The table lists the maximum gap near the Fermi level and distance to the site's neighbours of 8 point defects in crystals that contain oxygen, all calculated with PBE in CP2K.

```
crystal   crystal structure                                                             defect  max. gap near the Fermi level (eV)  mean distance to neighbours (Å)
WO3                    Im-3                                                           12.5% Nb                                0.48                             1.96
W3MoO12                Amm2                                          F-doped, cell of 32 atoms                                0.37                             2.02
HfTi3O8                P2/m                                                            6.25% N                                1.68                             2.04
MgZnO2               P4/mmm  In-doped, +3% biaxial strain in the (001) plane, cell of 32 atoms                                0.79                             2.24
Ag4SO                 P-43m                                          F-doped, cell of 24 atoms                                0.24                             2.29
Ta2O5                  Cmmm                                                              20% P                                0.25                             2.45
LaCuSO               P4/nmm                                                           12.5% As                                1.59                             2.45
Ba3Zr2O7             I4/mmm                                                           14.3% As                                1.24                             2.89
```

Of the crystals in the table, HfTi3O8 with 6.25% N had the largest maximum gap near the Fermi level, at 1.68 eV, and F-doped Ag4SO the smallest, at 0.24 eV. Within this table, no clear connection was found between the distance to the site's neighbours of a crystal and its maximum gap near the Fermi level.